# Films with (10-10) faces: surface energy and mean nearest-neighbour distance

For 11 films with (10-10) faces, we calculated the surface energy and mean nearest-neighbour distance with PET-OMat-S as implemented in UPET.

| crystal | crystal structure | film | surface energy (J/m²) | mean nearest-neighbour distance (Å) |
|---|---|---|---|---|
| TiTaN2(10-10) | P-3m1 | 5.1 Å | 1.6 | 2.075 |
| ZrTaN2(10-10) | P-3m1 | 5.2 Å | 1.4 | 2.148 |
| Mg2PtSi(10-10) | P6_3/mmc | 11.1 Å | 1.3 | 2.584 |
| Ti3Sn(10-10) | P6_3/mmc | 5.1 Å | 1.4 | 2.710 |
| Ni2RuSi6(10-10) | P-3m1 | 10.0 Å | 1.3 | 2.334 |
| TaW2N3(10-10) | P-62m | 12.9 Å | 1.8 | 2.159 |
| ZrTa2C3(10-10) | P-3m1 | 5.5 Å | 3.3 | 2.044 |
| AlAs(10-10) | wurtzite | 17.4 Å | 0.6 | 2.457 |
| NbN(10-10) | NiAs type | 5.1 Å | 1.6 | 2.134 |
| AlN(10-10) | wurtzite | 5.4 Å | 2.0 | 1.800 |
| SiC(10-10) | NiAs type | 5.0 Å | 2.4 | 1.964 |

Of all crystals listed, Ti3Sn(10-10) has the largest mean nearest-neighbour distance (2.710 Å), while AlN(10-10) has the smallest mean nearest-neighbour distance (1.800 Å). In most cases, the crystals with the higher surface energy have the smaller mean nearest-neighbour distance. The tendency does not hold for Ti3Sn(10-10) and Ni2RuSi6(10-10). Although Ti3Sn(10-10) has a higher surface energy, 1.4 J/m² compared with 1.3 J/m², its mean nearest-neighbour distance of 2.710 Å is larger than the 2.334 Å of Ni2RuSi6(10-10). The comparison of ZrTa2C3(10-10) with AlN(10-10) also departs from the tendency. The surface energy is 3.3 J/m² for ZrTa2C3(10-10) and 2.0 J/m² for AlN(10-10), so it is higher for ZrTa2C3(10-10). The mean nearest-neighbour distance of ZrTa2C3(10-10), 2.044 Å, is nonetheless larger than the 1.800 Å obtained for AlN(10-10).